Table of longitudinal speed of sound, elastic constant C33 and minimum optical phonon frequency for crystals of space group R3c

Calculated with PET-OMAD-S in UPET, the longitudinal speed of sound, elastic constant C33 and minimum optical phonon frequency of 13 crystals of space group R3c are set out below.

```
crystal,longitudinal speed of sound (km/s),C33 (GPa),min. optical phonon at Γ (cm⁻¹)
In3SbS3,3.64,64.18,43.9
InBiS3,3.79,74.32,49.9
K3SbS3,3.31,14.96,57.3
Na3SbS3,3.96,32.79,62.9
AlBiO3,5.26,230.65,79.2
NiBiO3,4.66,170.61,95.0
LiSbS3,4.69,92.36,97.3
AlInO3,6.98,223.44,140.1
LiTaO3,5.75,266.63,140.8
LiNbO3,6.57,226.44,155.7
LiOsO3,5.56,238.11,161.6
AlGaO3,8.57,384.83,191.9
ScAlO3,8.82,240.09,236.2
```

The elastic constant C33 ranges from 14.96 GPa for K3SbS3 to 384.83 GPa for AlGaO3. There is a general tendency for a higher longitudinal speed of sound to be accompanied by a higher elastic constant C33. The tendency does not hold for AlInO3 and LiOsO3. Here the crystal with the higher longitudinal speed of sound, AlInO3 (6.98 km/s against 5.56 km/s), has the lower elastic constant C33 (223.44 GPa against 238.11 GPa). Taking the 5 crystals that contain sulfur separately gives a mean elastic constant C33 of 55.72 GPa, while the remaining crystals average 247.60 GPa.